I calculated the volume per atom, effective electron mass, effective hole mass and band gap of 6 crystals of space group I4/mmm with r2SCAN in VASP 6.6.1, and the results are in the table below.

```
crystal     volume per atom (Å³)  electron mass (mₑ)  hole mass (mₑ)  band gap (eV)
ScAlTl2F8                 15.713               0.590            1.50          4.810
Ca2ZnCl2O2                16.434               0.789            0.72          2.476
NaAgSe                    31.262               0.378            0.96          1.898
Y2TeO2                    19.197               1.684            0.43          1.431
MgPb2Te2Se                31.238               0.214            0.16          1.008
Sc4InN5                   11.730               0.280            0.39          0.604
```

The band gap ranges from 0.604 eV for Sc4InN5 to 4.810 eV for ScAlTl2F8. Looking down the columns, the crystals with the larger band gap usually also have the larger effective hole mass. Ca2ZnCl2O2 and NaAgSe go against this. The band gap of Ca2ZnCl2O2 is larger (2.476 eV against 1.898 eV), but its effective hole mass is smaller than that of NaAgSe (0.72 mₑ against 0.96 mₑ).